We consider 6 crystals of space group I4_1md. Their band gaps were calculated at the PBE level with FLEUR MaX-R8.1 and are listed in the table. Relaxation of the crystal structures had been carried out earlier, with PBEsol. The mean atomic mass needs no calculation, since it follows from the chemical formula alone.

```
crystal  mean atomic mass (u)  band gap (eV)
TaP                    105.96           0.00
NbAs                    83.91           0.00
NbP                     61.94           0.00
NbN                     53.46           0.28
WSiO4                   45.99           0.31
SiGeO4                  27.45           3.09
```

Taking only the 3 crystals that contain niobium, the mean band gap comes to 0.09 eV. Over all other entries it is 1.13 eV. The mean atomic mass and the band gap broadly move in opposite directions: a higher mean atomic mass usually goes with a smaller band gap.